## Crystals of space group P-6m2, formation energy, density and volume per atom

The data set covers 14 crystals of space group P-6m2. For each of them the table gives the formation energy, density and volume per atom, calculated with PBEsol in VASP 6.6.1.

```
crystal,formation energy (eV/atom),density (g/cm³),volume per atom (Å³)
Ta6AlGeC4,-0.60,13.13,13.00
W3Mo5N8,-0.54,11.98,9.90
W2Mo5N7,-0.48,11.24,9.98
MnFeNi2,0.04,9.06,10.45
Ga4Ag,0.01,7.42,17.31
Zn2SbI,-0.06,6.45,24.43
Cu3SeO2,-0.21,6.26,13.34
Y2AlAs3,-0.93,5.29,22.46
La2FeP2Se,-0.69,4.41,29.76
ScTi4AlN2,-1.14,4.40,13.76
EuAl9CoPd,-0.40,4.38,17.71
Ca4Sb2Se,-1.16,3.37,33.97
Na2IN,-0.62,3.24,23.95
LiMg4As3,-0.38,3.21,21.27
```

- I find the largest volume per atom for Ca4Sb2Se (33.97 Å³) and the smallest volume per atom for W3Mo5N8 (9.90 Å³).
- On the whole, a higher density goes with a smaller volume per atom in this table.
- Against this tendency, the volume per atom of Zn2SbI (24.43 Å³) is larger than that of ScTi4AlN2 (13.76 Å³), although Zn2SbI has a higher density (6.45 g/cm³ against 4.40 g/cm³).
- The heavier atoms of Zn2SbI explain why it is denser than ScTi4AlN2 despite taking up more volume per atom. Their mean mass is 94.9 u, while that of ScTi4AlN2 is 36.4 u. Because density is mean atomic mass divided by volume per atom, this is the whole reason.
- Although La2FeP2Se (4.41 g/cm³) and EuAl9CoPd (4.38 g/cm³) are close in density, their volume per atom differs clearly, with 29.76 Å³ for La2FeP2Se against 17.71 Å³ for EuAl9CoPd.